## Calculated values of maximum gap near the Fermi level and maximum atomic spin moment for a set of point defects in crystals that contain oxygen

This table collects 7 point defects in crystals that contain oxygen. Their maximum gap near the Fermi level and maximum atomic spin moment were calculated with the unnamed code at the r2SCAN+rVV10 level. The structures used here were relaxed beforehand with PBE.

| crystal | crystal structure | defect | max. gap near the Fermi level (eV) | max. spin moment of an atom (μB) |
|---|---|---|---|---|
| SrFe2P4O14 | P-1 | Ge-doped, cell of 42 atoms | 1.623 | 3.962 |
| HfZnFe2O6 | R3 | N-doped, cell of 40 atoms | 0.854 | 3.794 |
| CaCrO4 | I4_1/amd | Cr-on-Ca antisite, cell of 36 atoms | 1.308 | 2.672 |
| ScTaO4 | C2/c | Ta vacancy, cell of 23 atoms | 2.466 | 1.022 |
| LuYAl2O6 | Imm2 | Lu vacancy, cell of 39 atoms | 4.937 | 0.604 |
| ZrTiPb2O6 | Pmm2 | Bi-doped, cell of 30 atoms | 2.795 | 0.284 |
| Na2CO3 | C2/m | Al-doped, cell of 48 atoms | 3.916 | 0.127 |

There is a general trend in the table for the maximum gap near the Fermi level to be smaller where the maximum atomic spin moment is larger. The trend does not hold for Ge-doped SrFe2P4O14 and N-doped HfZnFe2O6. Ge-doped SrFe2P4O14 has a larger maximum atomic spin moment than N-doped HfZnFe2O6 (3.962 μB and 3.794 μB). Its maximum gap near the Fermi level of 1.623 eV is still larger than the 0.854 eV of N-doped HfZnFe2O6. The largest maximum gap near the Fermi level in this set belongs to the Lu vacancy in LuYAl2O6 (4.937 eV). The smallest belongs to N-doped HfZnFe2O6 (0.854 eV).